### Point defects in crystals that contain arsenic, defect formation energy and maximum gap near the Fermi level

The data set covers 14 point defects in crystals that contain arsenic. For each of them the table gives the defect formation energy and maximum gap near the Fermi level, calculated with PBEsol in GPAW 26.7.0.

```
crystal       crystal structure                                                       defect  defect formation energy (eV)  max. gap near the Fermi level (eV)
LiAsSe2                    C2/m                                 Li vacancy, cell of 31 atoms                           2.9                                0.21
Al4As3P                   P-43m                            As interstitial, cell of 65 atoms                           3.2                                0.21
Cu6Hg3As4S12                 R3            Hg-on-As antisite (site 2 of 2), cell of 25 atoms                           0.9                                0.28
Al3SbAs2                   Imm2  As-on-Al antisite (next to 2 As and 2 Sb), cell of 30 atoms                           1.8                                0.30
Al3In3AsP5                 P3m1                            As interstitial, cell of 37 atoms                           2.4                                0.31
Al5SbAs4                  I-4m2                   As vacancy (site 2 of 2), cell of 29 atoms                           4.0                                0.37
NaSrAs                    P-62m         As vacancy (next to 6 Na and 3 Sr), cell of 26 atoms                           3.3                                0.56
AlInAs2                   P-4m2                          In-on-Al antisite, cell of 32 atoms                           0.5                                0.60
Cd2AsPSe6                     –     Se-on-Cd antisite (site 2 of 2), sheet, cell of 30 atoms                           2.4                                0.69
Al2SbAs                   P-4m2                          Sb-on-As antisite, cell of 32 atoms                           0.5                                0.71
Al4Sb3As                  P-43m                             O interstitial, cell of 33 atoms                          -1.8                                0.82
Al6SbAs2P3                   C2                           P-on-As antisite, cell of 36 atoms                          -0.3                                0.89
Al3InAs3P                    Pm           In-on-Al antisite (next to 4 As), cell of 32 atoms                           0.7                                1.27
As2O5                      Fdd2                    O vacancy (site 1 of 3), cell of 27 atoms                           0.2                                2.35
```

I see a tendency for crystals with a higher defect formation energy to have a smaller maximum gap near the Fermi level, with some exceptions. Against this tendency, the maximum gap near the Fermi level of the As vacancy in NaSrAs (0.56 eV) is larger than that of the Hg-on-As antisite in Cu6Hg3As4S12 (0.28 eV), although the As vacancy in NaSrAs has a higher defect formation energy (3.3 eV against 0.9 eV).

The defects are neutral, and their energies are for atoms exchanged with the pure elements.